### Computed minimum optical phonon frequency, volume per atom, band gap and elastic constant C12 for crystals of space group P3m1

The table lists the minimum optical phonon frequency, volume per atom, band gap and elastic constant C12 of 11 crystals of space group P3m1. All values come from calculations with PBE in VASP.

| crystal | min. optical phonon at Γ (cm⁻¹) | volume per atom (Å³) | band gap (eV) | C12 (GPa) |
|---|---|---|---|---|
| ScAlGa2N4 | 93.59 | 12.190 | 2.35 | 105.24 |
| TiWC | 178.48 | 12.639 | 0.00 | 159.63 |
| ZrWC | 128.56 | 14.505 | 0.00 | 145.17 |
| Zn2Be2SeS3 | 51.23 | 18.101 | 2.06 | 48.57 |
| Ga3AsP2 | 62.14 | 21.767 | 0.94 | 38.89 |
| MgZn3Te2S2 | 33.49 | 25.483 | 0.50 | 37.76 |
| Zn2Cd4TeS5 | 26.08 | 25.616 | 0.26 | 39.31 |
| YGaP2 | 45.14 | 26.145 | 0.69 | 34.30 |
| Zn3HgTe4 | 21.35 | 31.281 | 0.25 | 29.25 |
| Cd2AsBr | 31.12 | 33.283 | 0.00 | 33.58 |
| Pb2SbCl | 38.20 | 37.740 | 0.43 | 17.78 |

In most pairs of crystals, the one with the higher elastic constant C12 has the smaller volume per atom. One exception involves TiWC and ScAlGa2N4. The elastic constant C12 of TiWC (159.63 GPa) exceeds that of ScAlGa2N4 (105.24 GPa), while its volume per atom (12.639 Å³) is larger than that of ScAlGa2N4 (12.190 Å³). The table places TiWC at the top in elastic constant C12 with 159.63 GPa and Pb2SbCl at the bottom with 17.78 GPa.